Calculated change in volume per atom and distance to the site's neighbours for point defects in crystals that contain titanium

We look at 8 point defects in crystals that contain titanium in this table. The change in volume per atom and distance to the site's neighbours were calculated with r2SCAN+D3(BJ)-ATM, using the unnamed code.

| crystal | crystal structure | defect | change in volume (%) | mean distance to neighbours (Å) |
|---|---|---|---|---|
| Ti2Pd | I4/mmm | 5.56% Pt | -0.02 | 2.72 |
| ZrTiS4 | P-3m1 | Ga-doped, cell of 24 atoms | -0.61 | 2.47 |
| Sr3Ti2O7 | I4/mmm | Sb-doped, cell of 48 atoms | 1.11 | 1.96 |
| TiS2 | CdI2 type | Nb-doped, cell of 27 atoms | 0.08 | 2.45 |
| TiSn3O8 | C222 | 16.7% Sb | 1.02 | 2.05 |
| Ti3IrSi4 | Pm | 25% Bi | 15.28 | 2.92 |
| TiAu2 | I4/mmm | Pt-doped, cell of 27 atoms | -0.61 | 2.79 |
| Ti4AlN3 | P6_3/mmc | 12.5% In | 0.59 | 2.92 |

In this table, the change in volume per atom and the distance to the site's neighbours show no clear relation.